This section turns to 8 crystals that contain fluorine, whose Young's modulus, elastic constant C11 and elastic constant C12 were computed with PET-MAD-S 1.6 as implemented in UPET 0.3.1 and are listed in the table that follows.

```
crystal            structure  Young's modulus (GPa)  C11 (GPa)  C12 (GPa)
CaF2                fluorite                   87.8        149         54
ZnTlF3      cubic perovskite                   85.2        122         61
BaYSe2F               P4/mmm                   81.5        122         31
Cd2PbF6               I4/mmm                   77.7        125         89
LiAlF4                 P-43m                   60.5         63         40
NaAsF4                  R-3m                   53.4        103         72
Rb4TiPtF12             P-3m1                   41.4         60         20
In2BrF                P4/mmm                   12.5         29         24
```

The highest Young's modulus in the table is found for CaF2, namely 87.8 GPa, and the lowest for In2BrF, namely 12.5 GPa. There is a general tendency for the Young's modulus to increase along with the elastic constant C11: a higher elastic constant C11 usually goes together with a higher Young's modulus. Cd2PbF6 runs against this tendency: its elastic constant C11 of 125 GPa is higher than that of ZnTlF3 (122 GPa), yet its Young's modulus, 77.7 GPa, is lower than the 85.2 GPa found for ZnTlF3.